# The formation energy and maximum atomic spin moment of crystals that contain vanadium

The table below collects the formation energy and maximum atomic spin moment of 16 crystals that contain vanadium, all of them calculated with PBEsol in VASP.

| crystal | formation energy (eV/atom) | max. spin moment of an atom (μB) |
|---|---|---|
| VWN2 (P3m1) | -0.642 | 0.5 |
| Zr5VN6 (C2/m) | -1.793 | 1.4 |
| EuVSe4 (I4_1/amd) | -0.884 | 6.3 |
| VFeAs2 (Pmn2_1) | -0.376 | 1.8 |
| VMnPb3O8 (R3m) | -1.665 | 1.6 |
| Ba2VCrS6 (P-3m1) | -1.355 | 2.1 |
| VCuI2F (P2/m) | -0.775 | 2.4 |
| Ti2VWO8 (Cmm2) | -2.687 | 1.5 |
| V2HgS4 (spinel) | -0.677 | 1.8 |
| V2MnNiO7 (C2) | -1.940 | 4.1 |
| TiV3O8 (Immm) | -2.621 | 1.0 |
| V2TeSe (P-6m2) | -0.295 | 1.8 |
| VGaO3 (R3c) | -2.084 | 1.8 |
| VSnPbC (P3m1) | 0.777 | 1.4 |
| V3RuO8 (C2/m) | -2.147 | 0.4 |
| VPdPtSi (Pmc2_1) | -0.401 | 0.9 |

No clear connection between the formation energy and the maximum atomic spin moment can be made out in this table.